# Table of band gaps for crystals that contain iodine

The table lists the band gaps of 8 crystals that contain iodine, calculated with PBE0@PBE in GPAW. The geometries used here come from an earlier relaxation with r2SCAN+D3(BJ). The mean atomic mass is not a calculated result but follows directly from the chemical formula.

```
crystal   structure  mean atomic mass (u)  band gap (eV)
BeI2           Ibam                    88           5.60
CdI2           P3m1                   122           3.90
PbI2      CdI2 type                   154           3.60
AsI3            R-3                   114           3.49
TeI4       I4_1/amd                   127           3.05
HgI          I4/mmm                   164           2.83
SbAsS2I2     P2_1/m                    86           2.82
SnPbI6           R3                   136           2.04
```

The table shows no clear relation between the mean atomic mass and the band gap. Among the crystals listed, BeI2 has the largest band gap, at 5.60 eV, and SnPbI6 the smallest band gap, at 2.04 eV.